# Mean nearest-neighbour distance, density and formation energy of crystals that contain silver

Listed here are 12 crystals that contain silver with their mean nearest-neighbour distance, density and formation energy, as calculated with r2SCAN in VASP. The mean atomic mass in the table is not a result of the calculations. It follows directly from the formula. I cannot tell from these calculations whether every one of these crystals can be made. Some are known only on paper.

```
crystal      structure  mean atomic mass (u)  mean nearest-neighbour distance (Å)  density (g/cm³)  formation energy (eV/atom)
AgTe3            Im-3m                 122.7                                3.056            7.140                      −0.003
Li2Al3Ag3         Pmmn                  52.3                                2.725            5.479                      −0.149
Ag3SCl2           Immm                  71.1                                2.631            5.845                      −0.394
Ag2AuSn3      P6_3/mmc                 128.1                                2.823            9.216                      −0.003
La4MgIn3Ag8      Pm-3m                 111.7                                3.106            7.927                      −0.374
AlAg4             R-3m                  91.7                                2.822            8.999                      −0.014
V3Ag2TeS6        P-62m                  57.4                                2.399            5.368                      −0.841
InAg2Sn           Cmmm                 112.3                                3.089            8.833                       0.086
CdAgAsS3            Cc                  65.2                                2.354            4.801                      −0.381
Nb5Ag3            C2/m                  98.5                                2.631            9.194                       0.327
Li4Ag2BiSb       P-4m2                  71.8                                2.875            6.364                      −0.463
Ag2PbPBr          Cmmm                 106.8                                2.586            7.000                       0.020
```

I see a general tendency for the density to be higher in crystals whose formation energy is higher. The tendency does not hold for Ag2PbPBr and AlAg4: with 0.020 eV/atom the formation energy of Ag2PbPBr is higher than the −0.014 eV/atom of AlAg4, while the density of Ag2PbPBr, 7.000 g/cm³, is lower than that of AlAg4, 8.999 g/cm³. I also find the tendency broken by InAg2Sn and Ag2AuSn3. The formation energy of InAg2Sn is higher, 0.086 eV/atom compared with −0.003 eV/atom for Ag2AuSn3, but its density is lower, at 8.833 g/cm³ against 9.216 g/cm³. Among the crystals that contain sulfur, 3 in all, the formation energy averages −0.539 eV/atom. The remaining crystals average −0.064 eV/atom.